**Results for crystals that contain oxygen: density, band gap, density of states near the Fermi level and mean nearest-neighbour distance**

For 10 crystals that contain oxygen, the table shows the density, band gap, density of states near the Fermi level and mean nearest-neighbour distance. These were obtained from r2SCAN+rVV10 calculations in VASP 6.6.1.

\begin{tabular}{lrrrrr}
\hline
crystal & structure & density (g/cm³) & band gap (eV) & DOS within 0.2 eV of the Fermi level (states/eV per atom) & mean nearest-neighbour distance (Å) \\
\hline
NbO2 & rutile & 5.9 & 0.00 & 0.5 & 2.0005 \\
KTiO3 & P4mm & 3.1 & 0.00 & 0.5 & 2.0138 \\
SrCuO2 & P4/mmm & 5.8 & 0.00 & 0.2 & 2.1147 \\
Sr2HfTaO6 & P4/mmm & 7.8 & 0.00 & 0.2 & 2.1866 \\
GaAuO2 & P4mm & 9.0 & 0.00 & 0.4 & 2.1208 \\
VO2 & rutile & 4.7 & 0.00 & 0.4 & 1.9117 \\
LaCuO3 & cubic perovskite & 7.4 & 0.00 & 0.2 & 2.0749 \\
Ba2NbFeO6 & P4/mmm & 6.5 & 0.00 & 0.1 & 2.1441 \\
KScRu2O6 & P4/mmm & 5.6 & 0.00 & 0.5 & 2.0633 \\
MgCdCu2O4 & P4mm & 5.4 & 0.00 & 0.2 & 1.9868 \\
\hline
\end{tabular}

- The mean nearest-neighbour distance is largest for Sr2HfTaO6, with 2.1866 Å. It is smallest for VO2, with 1.9117 Å.
- The table shows a link between the two properties. A higher density mostly comes with a larger mean nearest-neighbour distance.
- NbO2 and KScRu2O6 go against this tendency. The density of NbO2 is higher, 5.9 g/cm³ against 5.6 g/cm³. Yet its mean nearest-neighbour distance is smaller, 2.0005 Å against 2.0633 Å.